How crystals of three elements compare in band gap and effective electron mass

Calculations with LDA in GPAW 26.7.0 supply the band gap and effective electron mass of 10 crystals of three elements, which the following table sets side by side. The structures come from an earlier relaxation with PBE+D3(BJ). The formula alone fixes the mean atomic mass, so this column is not a computed result.

| crystal | mean atomic mass (u) | band gap (eV) | electron mass (mₑ) |
|---|---|---|---|
| W2TeSe3 (P-6m2) | 122 | 0.4 | 0.539 |
| CdB2I8 (P-3m1) | 104 | 0.5 | 0.737 |
| BiClO (P4/nmm) | 87 | 2.5 | 0.368 |
| ZnSnBr6 (R3) | 83 | 1.7 | 0.479 |
| MgPbO2 (Amm2) | 66 | 0.7 | 0.415 |
| GeSnS4 (P2/m) | 53 | 0.7 | 0.486 |
| TiSn2S6 (P-3m1) | 53 | 0.3 | 0.865 |
| LuAlO3 (P3m1) | 50 | 2.6 | 0.361 |
| Al3Ga5S8 (P3m1) | 43 | 1.1 | 0.640 |
| Be3CS (P3m1) | 14 | 1.6 | 0.371 |

Where the band gap is larger, the effective electron mass tends to be smaller. Compare Al3Ga5S8 with MgPbO2. The band gap is larger for Al3Ga5S8, 1.1 eV against 0.7 eV, and still the effective electron mass of Al3Ga5S8 is larger: 0.640 mₑ against 0.415 mₑ. The effective electron mass ranges from 0.361 mₑ for LuAlO3 up to 0.865 mₑ for TiSn2S6.

LDA tends to give band gaps that are smaller than the measured values.